The table below lists 13 cadmium-doped crystals with their change in volume per atom and maximum atomic spin moment, all calculated with PBEsol in the unnamed code.

```
crystal    crystal structure                                                                 defect  change in volume (%)  max. spin moment of an atom (μB)
MgMnMo2N4              P-3m1                                             Cd-doped, cell of 32 atoms                 1.947                               1.7
Ta2O5                   C2/c                                             Cd-doped, cell of 28 atoms                 2.361                               0.9
TiAlCo2              Heusler                                             Cd-doped, cell of 32 atoms                 1.164                               0.5
Ga2S3                   P6_1                                             Cd-doped, cell of 30 atoms                 1.650                               0.3
SiO2                  P3_221                                             Cd-doped, cell of 54 atoms                 2.593                               0.3
GaAl3N4                   Pm                                             Cd-doped, cell of 32 atoms                 2.707                               0.3
SrAl4O7                 C2/c                                             Cd-doped, cell of 48 atoms                 2.072                               0.2
GaInF6                   R-3                                             Cd-doped, cell of 32 atoms                 0.075                               0.2
YAlO3                   Pnma                                             Cd-doped, cell of 40 atoms                 4.039                               0.2
MgGaInO4                 R3m                                             Cd-doped, cell of 28 atoms                 0.613                               0.2
Ga3AlN4                 P3m1     Cd-doped, +3% biaxial strain in the (0001) plane, cell of 32 atoms                 1.368                               0.1
ScN              zinc blende                                             Cd-doped, cell of 32 atoms                 0.678                               0.1
AlGaCu2O4               C2/m  Cd-doped, +2.4% biaxial strain in the (10-10) plane, cell of 32 atoms                 3.210                               0.1
```

Sorting by change in volume per atom does not put the maximum atomic spin moment in any recognizable order. Of all entries, Cd-doped YAlO3 has the largest change in volume per atom (4.039 %), while the change in volume per atom of Cd-doped GaInF6 is smallest (0.075 %). Averaged over the 6 entries that contain oxygen, the change in volume per atom is 2.481 %. The remaining crystals average 1.370 %.